**Density and volume per atom across crystals of space group P-43m that contain selenium**

Here we give the density and volume per atom for 9 crystals of space group P-43m that contain selenium. These are calculated values, obtained with PET-MAD-S 1.6 in UPET. Unlike the other columns, the mean atomic mass comes from the formula alone, not from the calculations.

```
crystal    mean atomic mass (u)  density (g/cm³)  volume per atom (Å³)
Na3Ag5Se4                 77.02              5.6                22.830
Hg4Se3S                  133.92              7.7                28.852
Hg4Te3Se                 158.02              7.7                34.104
Zn4Se3S                   66.31              5.0                21.930
Cd4Se3S                   89.83              5.3                27.925
TaCu3Se4                  85.93              6.3                22.813
Mg3CdSe4                  62.65              3.9                26.924
Zn4Te3Se                  90.41              5.6                26.998
NbCu3Se4                  74.93              5.5                22.784
```

Down the group, the density rises at each step: Zn4Se3S 5.0 g/cm³, Cd4Se3S 5.3 g/cm³, Hg4Se3S 7.7 g/cm³. On the whole, the higher the density, the higher the mean atomic mass. Compare Na3Ag5Se4 and Cd4Se3S. The density of Na3Ag5Se4 (5.6 g/cm³) is higher than that of Cd4Se3S (5.3 g/cm³), but the mean atomic mass of Na3Ag5Se4 (77.02 u) is lower than that of Cd4Se3S (89.83 u). The lower density of Cd4Se3S despite its heavier atoms comes from the room they occupy. Each atom takes up 27.925 Å³, compared with 22.830 Å³ in Na3Ag5Se4.